Here we collect 8 crystals that contain bismuth and their density, maximum zone-centre phonon frequency without LO shift and minimum optical phonon frequency. Every value was calculated with PBE, using VASP.

```
crystal,structure,density (g/cm³),"max. phonon at Γ, no LO shift (cm⁻¹)",min. optical phonon at Γ (cm⁻¹)
Mg2Bi,P6/mmm,5.41,240,-100.9
Cs2RbBiF6,Fm-3m,4.51,440,-76.0
Li6AgBiO6,R-3m,4.99,579,-59.1
PtBi4,P4/nbm,11.80,101,40.8
AlGaBiP,Pmm2,5.28,364,58.4
NiBiO3,R3c,8.93,472,70.8
YPtBi,half-Heusler,10.67,154,108.0
FeRu2Bi,Heusler,12.07,170,155.8
```

- In terms of density, Cs2RbBiF6 sits at the low end with 4.51 g/cm³ and FeRu2Bi at the high end with 12.07 g/cm³.
- There is a rough trend that the maximum zone-centre phonon frequency without LO shift is lower where the density is higher.
- The trend breaks for NiBiO3 and AlGaBiP. NiBiO3 has a density of 8.93 g/cm³ and AlGaBiP one of 5.28 g/cm³, yet the maximum zone-centre phonon frequency without LO shift is 472 cm⁻¹ for NiBiO3 and 364 cm⁻¹ for AlGaBiP, so higher for NiBiO3.

Volumes from PBE are usually slightly larger than measured, and the densities are correspondingly slightly low. If you see a negative frequency in the phonon table, that is an imaginary mode, and it means the structure is not stable in the form given here.